## Calculated volume per atom and density of crystals of two elements

Using the unnamed code at the PBE level, I obtained the volume per atom and density for 12 crystals of two elements, as tabulated below.

<table>
<tr><th>crystal</th><th>structure</th><th>volume per atom (Å³)</th><th>density (g/cm³)</th></tr>
<tr><td>CsSe2</td><td>cubic Laves</td><td>29.2</td><td>5.5</td></tr>
<tr><td>Ta2S</td><td>P4/mmm</td><td>19.8</td><td>11.0</td></tr>
<tr><td>W2F3</td><td>P6/mmm</td><td>14.4</td><td>9.8</td></tr>
<tr><td>BSe2</td><td>cubic Laves</td><td>21.5</td><td>4.3</td></tr>
<tr><td>Y3F2</td><td>Pmmm</td><td>23.4</td><td>4.3</td></tr>
<tr><td>Sr3Be4</td><td>Pm-3m</td><td>35.9</td><td>2.0</td></tr>
<tr><td>InP</td><td>Cmmm</td><td>24.8</td><td>4.9</td></tr>
<tr><td>AgCl</td><td>CsCl type</td><td>20.2</td><td>5.9</td></tr>
<tr><td>Mg2S3</td><td>R-3m</td><td>19.6</td><td>2.5</td></tr>
<tr><td>Na2Sb</td><td>I4_1md</td><td>35.8</td><td>2.6</td></tr>
<tr><td>TaOs</td><td>WC type</td><td>16.2</td><td>19.0</td></tr>
<tr><td>LiRu</td><td>P4/mmm</td><td>13.6</td><td>6.6</td></tr>
</table>

In terms of volume per atom, Sr3Be4 (35.9 Å³) and LiRu (13.6 Å³) mark the two ends of the set. Crystals with a higher density tend to have a smaller volume per atom. An exception is found for CsSe2 and Mg2S3: the density of CsSe2 is higher (5.5 g/cm³ against 2.5 g/cm³), yet its volume per atom is larger (29.2 Å³ against 19.6 Å³). I find CsSe2 denser than Mg2S3 despite its larger volume per atom. The reason is the mean atomic mass, 96.95 u for CsSe2 against 28.96 u for Mg2S3, since density is that mass divided by the volume per atom.